# On the bulk modulus, longitudinal speed of sound and Young's modulus of crystals of space group P4/mmm

The following table holds the bulk modulus, longitudinal speed of sound and Young's modulus of 8 crystals of space group P4/mmm. Each value was obtained from a PET-OMat-S calculation in UPET 0.3.1.

```
crystal,bulk modulus (GPa),longitudinal speed of sound (km/s),Young's modulus (GPa)
NbGaCo2,185.4,5.6,194.1
NiCu,177.8,5.4,180.0
Ta3AlRu2,188.6,4.8,210.9
Cu7Ir,161.1,4.6,140.3
La2In8Co,56.4,3.6,77.9
Na4SrSe2I2,16.9,2.9,15.5
Mn2HgPb,43.7,2.3,22.0
AcLa,23.3,2.2,26.2
```

The Young's modulus broadly follows the bulk modulus. Mn2HgPb and AcLa form an exception. The bulk modulus of Mn2HgPb (43.7 GPa) is higher than that of AcLa (23.3 GPa). Even so, the Young's modulus of Mn2HgPb (22.0 GPa) is lower than that of AcLa (26.2 GPa). At 188.6 GPa, the bulk modulus of Ta3AlRu2 is the highest in the table. At the other end stands Na4SrSe2I2, with 16.9 GPa.